This table contains 6 point defects in crystals that contain sulfur and their substitution energy, maximum atomic spin moment and maximum gap near the Fermi level, each calculated with r2SCAN+rVV10 in VASP.

| crystal | crystal structure | defect | substitution energy (eV) | max. spin moment of an atom (μB) | max. gap near the Fermi level (eV) |
|---|---|---|---|---|---|
| ZrS2 | CdI2 type | Ge-doped, cell of 27 atoms | 4.49 | 0.552 | 0.48 |
| SnS2 | CdI2 type | Mn-doped, cell of 27 atoms | -0.44 | 3.241 | 1.13 |
| Sb2S3 | Pnma | Pd-doped, cell of 40 atoms | 0.97 | 0.349 | 0.66 |
| MnPS3 | C2/m | Co-doped, cell of 30 atoms | 1.54 | 4.371 | 0.85 |
| PdGeS3 | C2/m | Bi-doped, cell of 30 atoms | 1.71 | 0.223 | 0.44 |
| HfS2 | CdI2 type | Mn-doped, cell of 27 atoms | 3.66 | 3.200 | 0.73 |

The maximum gap near the Fermi level and the maximum atomic spin moment generally rise together across the table. The tendency does not hold for Mn-doped SnS2 and Co-doped MnPS3. The maximum gap near the Fermi level of Mn-doped SnS2 is larger, 1.13 eV against 0.85 eV, but its maximum atomic spin moment, 3.241 μB, is smaller than that of Co-doped MnPS3, 4.371 μB. Neutral defects are assumed throughout. The reference for exchanged atoms is the pure elements.